Calculated elastic constant C11, bulk modulus and band gap for crystals of three elements

Below are elastic constant C11, bulk modulus and band gap of 10 crystals of three elements. We calculated them with GPAW 26.7.0 at the PBEsol level.

| crystal | structure | C11 (GPa) | bulk modulus (GPa) | band gap (eV) |
|---|---|---|---|---|
| CoMoSi | half-Heusler | 341.4 | 222 | 0.00 |
| VRuGe | P-6m2 | 392.5 | 222 | 0.00 |
| ZrSiS4 | I4_1/amd | 150.2 | 90 | 1.49 |
| AgAuI2 | R3m | 52.0 | 39 | 0.17 |
| PdPtSe2 | P-3m1 | 151.2 | 137 | 0.00 |
| BaLiH3 | cubic perovskite | 95.2 | 42 | 2.04 |
| Ba2HF3 | R3m | 86.5 | 53 | 4.02 |
| LiHgAs | half-Heusler | 79.8 | 53 | 0.00 |
| CsScBr3 | cubic perovskite | 67.7 | 33 | 0.00 |
| SiGeSn2 | P3m1 | 74.6 | 53 | 0.00 |

Where the elastic constant C11 is higher, the bulk modulus is usually higher too. The tendency does not hold for BaLiH3 compared with LiHgAs. BaLiH3 has the higher elastic constant C11, 95.2 GPa against 79.8 GPa. Its bulk modulus of 42 GPa is still lower than the 53 GPa of LiHgAs.